The table below lists the density of states near the Fermi level, density and formation energy of 9 crystals that contain tantalum, calculated with HSE06 in the unnamed plane-wave code. Unlike the other columns, the mean atomic mass is simply worked out from the formula.

| crystal | mean atomic mass (u) | DOS within 0.2 eV of the Fermi level (states/eV per atom) | density (g/cm³) | formation energy (eV/atom) |
|---|---|---|---|---|
| Ta3VCN3 (P3m1) | 81.0 | 0.3 | 13.056 | -1.008 |
| Ta2Nb2CN (P3m1) | 95.6 | 0.3 | 11.695 | -0.838 |
| TaO (rock salt) | 98.5 | 0.5 | 14.897 | -0.810 |
| TiTaSi (P4/nmm) | 85.6 | 0.5 | 8.664 | -0.573 |
| TaW2CN2 (Cm) | 98.1 | 0.3 | 15.789 | -0.554 |
| HfTaAl4 (F-43m) | 77.9 | 0.4 | 7.917 | -0.368 |
| Ta2RuCN2 (Pm) | 83.8 | 0.3 | 12.382 | -0.266 |
| Ta2V (I4/mmm) | 137.6 | 1.2 | 13.848 | 0.009 |
| Ta3Co2Cu (P4/mmm) | 120.7 | 0.7 | 14.139 | 0.225 |

The mean atomic mass and the density broadly follow each other in this table: where one is higher, the other is mostly higher. Against the tendency, the density of Ta2V is lower than that of TaW2CN2 (13.848 g/cm³ against 15.789 g/cm³), even though Ta2V has the higher mean atomic mass (137.6 u against 98.1 u).

Comparing Ta2V with TaW2CN2, the heavier atoms belong to Ta2V, but so does the larger volume per atom (16.50 Å³ against 10.32 Å³). Density is mean atomic mass over volume per atom, and here the volume wins, so Ta2V is the less dense of the two. The tendency also fails for Ta2Nb2CN and Ta3VCN3. Although the mean atomic mass of Ta2Nb2CN (95.6 u) is higher than that of Ta3VCN3 (81.0 u), the density of Ta2Nb2CN (11.695 g/cm³) is lower than that of Ta3VCN3 (13.056 g/cm³). Ta2Nb2CN is less dense than Ta3VCN3 even though its atoms are heavier. The reason is that they take up more room, with a volume per atom of 13.58 Å³ against 10.30 Å³, and density is the mean atomic mass divided by the volume per atom. The density ranges from 7.917 g/cm³ for HfTaAl4 to 15.789 g/cm³ for TaW2CN2.